This section collects the formation energy and band gap of 11 crystals that contain sulfur. Every value was obtained from r2SCAN calculations carried out in GPAW 26.7.0.

| crystal | structure | formation energy (eV/atom) | band gap (eV) |
|---|---|---|---|
| PdS2 | Pa-3 | -0.29 | 0.0 |
| CuAgHgPbS4 | I-4 | -0.27 | 0.0 |
| SnPbTeS | P4/mmm | -0.39 | 0.0 |
| GeS | rock salt | -0.17 | 0.0 |
| GePb3S4 | P4/mmm | -0.51 | 0.4 |
| HfSnS4 | I2_12_12_1 | -1.01 | 0.9 |
| BePb2SeS2 | P3m1 | -0.57 | 0.9 |
| Zn4Te2SeS | Pmm2 | -0.71 | 1.4 |
| HfZnCu2S4 | I-4 | -0.97 | 1.5 |
| NbCu3Se2S2 | Cmm2 | -0.68 | 1.6 |
| Pb2SO5 | C2/m | -1.51 | 3.6 |

Among all entries, the highest formation energy is found for GeS and the lowest formation energy for Pb2SO5, with values of -0.17 eV/atom and -1.51 eV/atom respectively. On the whole, the formation energy runs against the band gap, with crystals of larger band gap mostly showing a lower formation energy. A counterexample is provided by NbCu3Se2S2, whose band gap of 1.6 eV is larger than the 0.9 eV of HfSnS4, while its formation energy of -0.68 eV/atom is higher than that of HfSnS4, which is -1.01 eV/atom.